# Films with (110) faces: minimum direct gap, electron affinity and ionisation energy

All the values in the table below come from calculations, not measurements: PBE in VASP was used to work out the minimum direct gap, electron affinity and ionisation energy of 7 films with (110) faces. Note for beginners: the structures were not relaxed with the same method. That step was done beforehand with PBEsol.

| crystal | crystal structure | film | minimum direct gap (eV) | electron affinity (eV) | ionisation energy (eV) |
|---|---|---|---|---|---|
| Sn(110) | diamond | 11.5 Å, H-capped | 0.4 | 4.068 | 4.45 |
| InN(110) | zinc blende | 8.8 Å | 0.5 | 4.707 | 5.17 |
| SiGe(110) | zinc blende | 21.5 Å, H-capped | 0.8 | 3.656 | 4.42 |
| InSb(110) | zinc blende | 9.2 Å | 0.8 | 3.802 | 4.54 |
| AlN(110) | zinc blende | 4.6 Å | 2.1 | 3.563 | 5.16 |
| Mg3Zn2O5(110) | I4/mmm | 6.4 Å | 2.7 | 2.730 | 4.90 |
| BeO(110) | P4_2/mnm | 4.9 Å | 5.1 | 2.119 | 7.23 |

The electron affinity ranges from 2.119 eV for BeO(110) up to 4.707 eV for InN(110). There is a tendency here: the larger the minimum direct gap, the smaller the electron affinity. It does not hold for every pair. Compare InN(110) with Sn(110). Although InN(110) has the larger minimum direct gap of the two (0.5 eV and 0.4 eV), its electron affinity of 4.707 eV is larger than the 4.068 eV of Sn(110).